The following table contains calculated values of the density and volume per atom for 11 crystals that contain nickel. The calculations were performed in the unnamed plane-wave code with LDA. The mean atomic mass is included for reference. It is determined by the formula, not by the calculations. LDA usually gives volumes slightly smaller than measured, and therefore densities slightly too high.

| crystal | structure | density (g/cm³) | mean atomic mass (u) | volume per atom (Å³) |
|---|---|---|---|---|
| NiSi | rock salt | 5.76 | 43.4 | 12.51 |
| Al3Ni5 | Cmmm | 7.10 | 46.8 | 10.95 |
| Ni2Si | Pnma | 7.80 | 48.5 | 10.32 |
| AlNi3 | Cu3Au type | 8.00 | 50.8 | 10.54 |
| FeNi3 | Cu3Au type | 9.40 | 58.0 | 10.25 |
| YNi4Si | Cmmm | 7.65 | 58.6 | 12.73 |
| ZnNi | P4/mmm | 9.33 | 62.0 | 11.04 |
| Ni3Ge | Cu3Au type | 9.71 | 62.2 | 10.63 |
| LaNi2Ge2 | I4/mmm | 8.12 | 80.3 | 16.43 |
| La2InNi2 | P4/mbm | 8.13 | 102.0 | 20.82 |
| NiHg4 | Im-3m | 13.69 | 172.2 | 20.90 |

Of the crystals in the table, NiHg4 has the highest density, at 13.69 g/cm³, and NiSi has the lowest, at 5.76 g/cm³. The data indicate that mean atomic mass and density tend to increase together. A higher mean atomic mass is mostly accompanied by a higher density. The tendency is not followed by LaNi2Ge2 and FeNi3. Here LaNi2Ge2 has the higher mean atomic mass, 80.3 u compared with 58.0 u, while its density of 8.12 g/cm³ is lower than the value of 9.40 g/cm³ for FeNi3. Density is mean atomic mass over volume per atom, so LaNi2Ge2 can be less dense than FeNi3 while having heavier atoms. Its volume per atom of 16.43 Å³, against 10.25 Å³ for FeNi3, explains the difference. A second exception is given by YNi4Si and AlNi3. Of the two, the higher mean atomic mass belongs to YNi4Si (58.6 u, against 50.8 u for AlNi3), while its density of 7.65 g/cm³ is nonetheless lower than the 8.00 g/cm³ of AlNi3. Although the atoms of YNi4Si are heavier, its density is lower than that of AlNi3. This follows from the larger volume per atom: 12.73 Å³ for YNi4Si and 10.54 Å³ for AlNi3.